MACE calculations with MACE-MPA-0+D3(BJ) gave the density and elastic constant C33 of the 7 crystals of space group P4/nmm that contain oxygen in the table. Mean atomic masses come from the chemical formulas, not from the calculations.

| crystal | density (g/cm³) | C33 (GPa) | mean atomic mass (u) |
|---|---|---|---|
| YBiS2O | 5.953 | 96 | 76 |
| YIO | 5.371 | 24 | 77 |
| Na2ScH4ClO4 | 2.020 | 40 | 16 |
| Na2InH4ClO4 | 2.713 | 42 | 22 |
| LaIO | 6.154 | 31 | 94 |
| LuBiS2O | 7.490 | 79 | 93 |
| Na2GaH4ClO4 | 2.503 | 50 | 18 |

No pattern connecting density and elastic constant C33 emerges from this table. The elastic constant C33 ranges from 24 GPa for YIO to 96 GPa for YBiS2O.